Crystals that contain tin, calculated densities of states near the Fermi level

The table lists densities of states near the Fermi level for 9 crystals that contain tin, calculated with PBE in CP2K. All structures had been relaxed with PBEsol before these calculations. The mean atomic mass column follows directly from each formula and was not calculated.

```
crystal    structure  mean atomic mass (u)  DOS within 0.2 eV of the Fermi level (states/eV per atom)
SnSO4           Cmmm                    36                                                      0.133
Si4Ge5Sn         R3m                    59                                                      0.064
ZnSn4O5         R-3m                    62                                                      0.072
Si3GeSn4         R3m                    79                                                      0.172
Ni3Ag2Sn2         Cm                    90                                                      0.618
MgInAgSn       F-43m                    91                                                      0.364
Ni3Sn2Sb2       C2/m                    94                                                      0.437
SiSnSb2       P4/mmm                    98                                                      0.554
CuSn4           Ccce                   108                                                      0.416
```

The density of states near the Fermi level ranges from 0.064 states/eV per atom for Si4Ge5Sn to 0.618 states/eV per atom for Ni3Ag2Sn2. A higher mean atomic mass generally goes with a higher density of states near the Fermi level in this set. An exception: the mean atomic mass of CuSn4 is higher than that of Ni3Ag2Sn2 (108 u against 90 u), whereas its density of states near the Fermi level is lower (0.416 states/eV per atom against 0.618 states/eV per atom). The mean atomic mass of Ni3Ag2Sn2 (90 u) is close to that of MgInAgSn (91 u), yet their density of states near the Fermi level differs clearly, 0.618 states/eV per atom against 0.364 states/eV per atom.